The volume per atom and elastic constant C13 of 7 crystals that contain magnesium are given below. Each value is a calculated result. The calculations used MACE-MPA-0 in MACE.

```
crystal    structure  volume per atom (Å³)  C13 (GPa)
Mg5ZnSe6      P4/mmm                  20.6      36.00
Mg2HgO3        P-3m1                  11.3      80.09
BaMg2P2        P-3m1                  25.0      34.94
MgHfO3           R3m                  14.1      64.80
MgS         wurtzite                  23.2      40.12
Mg2AgPt       P4/mmm                  17.2      69.76
MgZnCd4O6       P3m1                  15.4      80.34
```

The highest elastic constant C13 belongs to MgZnCd4O6, with 80.34 GPa. The lowest belongs to BaMg2P2, with 34.94 GPa. The volume per atom mostly falls as the elastic constant C13 grows. A few crystals may break this pattern. Compare MgS with Mg5ZnSe6. The elastic constant C13 is higher for MgS, at 40.12 GPa against 36.00 GPa. The volume per atom of MgS, 23.2 Å³, is nevertheless larger than that of Mg5ZnSe6, 20.6 Å³. 3 crystals contain oxygen. Their mean elastic constant C13 is 75.08 GPa. The mean for the others is 45.20 GPa.